Using SevenNet-l3i5 calculations run in SevenNet, the density, formation energy and mean nearest-neighbour distance were determined for 10 crystals that contain tantalum. The results are shown below. The column for the mean atomic mass requires no calculation, as its values are determined by the chemical formula alone.

| crystal | density (g/cm³) | formation energy (eV/atom) | mean atomic mass (u) | mean nearest-neighbour distance (Å) |
|---|---|---|---|---|
| Ba2LaTaO6 (R-3) | 6.91 | −3.099 | 69 | 2.206 |
| BaCa2Ta3O9 (P-3m1) | 7.44 | −2.799 | 60 | 2.160 |
| K2TaNbO6 (Fm-3m) | 5.63 | −2.552 | 45 | 2.185 |
| BaTa2Bi2O9 (I4/mmm) | 8.87 | −2.340 | 76 | 2.135 |
| TaSi2 (P6_422) | 8.94 | −0.473 | 79 | 2.584 |
| TaNiSi (half-Heusler) | 9.96 | −0.441 | 89 | 2.439 |
| TaWSiC (R3m) | 12.46 | −0.251 | 101 | 2.276 |
| Ta2WMo (Heusler) | 15.68 | −0.177 | 160 | 2.805 |
| TaNbCo9Mo (R3m) | 10.45 | −0.174 | 75 | 2.480 |
| TaMo4 (Fmmm) | 11.51 | −0.080 | 113 | 2.709 |

The formation energy ranges from −3.099 eV/atom for Ba2LaTaO6 to −0.080 eV/atom for TaMo4. In these crystals, a higher formation energy generally goes along with a higher density. A counterexample is provided by TaNbCo9Mo, whose formation energy of −0.174 eV/atom is higher than the −0.251 eV/atom of TaWSiC, while its density of 10.45 g/cm³ is lower than that of TaWSiC, which is 12.46 g/cm³. Comparing Ta2WMo with TaNbCo9Mo is instructive here: their formation energy differs only slightly, −0.177 eV/atom against −0.174 eV/atom, while their density is clearly different, 15.68 g/cm³ against 10.45 g/cm³. Averaged over the 4 crystals that contain oxygen, the formation energy is −2.697 eV/atom, compared with −0.266 eV/atom for the others.

Calculations of this kind do not show whether all of these crystals can actually be made, and some of them exist only on paper.